Listed are 11 films that contain tellurium with their mean nearest-neighbour distance and surface energy, as calculated in UPET with PET-MAD-S 1.6.

| crystal | crystal structure | film | mean nearest-neighbour distance (Å) | surface energy (J/m²) |
|---|---|---|---|---|
| Al2TeC(11-20) | R3m | 5.4 Å | 2.090 | 0.8 |
| SnPbTeSe(11-20) | R3m | 8.9 Å | 2.846 | 0.2 |
| Mg2TeS(11-20) | P3m1 | 6.4 Å | 2.523 | 0.4 |
| ReTeS(001) | F-43m | 10.2 Å | 2.448 | 0.6 |
| CaTe(110) | rock salt | 11.1 Å | 3.119 | 0.7 |
| Ga2Te3(010) | Cc | 19.3 Å | 2.591 | 0.3 |
| MgTe(11-20) | NiAs type | 10.5 Å | 2.855 | 0.5 |
| MgZnTe2(11-20) | P3m1 | 8.9 Å | 2.644 | 0.3 |
| Pb4Te2SeS(010) | C2/m | 6.6 Å | 2.892 | 0.5 |
| Sn2Sb2Te4Se(010) | Cm | 9.1 Å | 2.851 | 0.2 |
| Pb3TeSe2(010) | C2/m | 13.4 Å | 2.922 | 0.3 |

Sorting by mean nearest-neighbour distance gave no clear order in surface energy. Of the crystals listed, 4 contain selenium. Their mean surface energy was 0.3 J/m², that of the others 0.5 J/m².